Computed density and elastic constant C12 for crystals of space group F-43m that contain tin

The density and elastic constant C12 of 11 crystals of space group F-43m that contain tin were computed with PET-OMat-S in UPET 0.3.1. The table collects the results.

| crystal | density (g/cm³) | C12 (GPa) |
|---|---|---|
| Ni2AgSn | 9.516 | 136.1 |
| CoNiCuSn | 9.298 | 148.5 |
| Fe2CoSn | 9.027 | 119.0 |
| LiZnAuSn | 8.840 | 60.6 |
| YMgAuSn | 7.769 | 58.5 |
| MnGaNiSn | 7.753 | 95.4 |
| MnAlCoSn | 7.096 | 116.2 |
| MnAlNiSn | 6.854 | 105.3 |
| LiMgPdSn | 6.178 | 65.0 |
| CsRbSnI6 | 4.247 | 8.0 |
| CsRbSnBr6 | 3.906 | 5.8 |

Crystals with a higher elastic constant C12 mostly have a higher density as well. For MnAlCoSn and LiZnAuSn the order is not as expected. MnAlCoSn has a higher elastic constant C12 (116.2 GPa against 60.6 GPa) and a lower density (7.096 g/cm³ against 8.840 g/cm³). At 148.5 GPa, the elastic constant C12 of CoNiCuSn is the highest in the set. The elastic constant C12 of CsRbSnBr6 is the lowest, at 5.8 GPa. Whether every crystal here can be made is not shown by calculations of this kind. Some of them exist only on paper.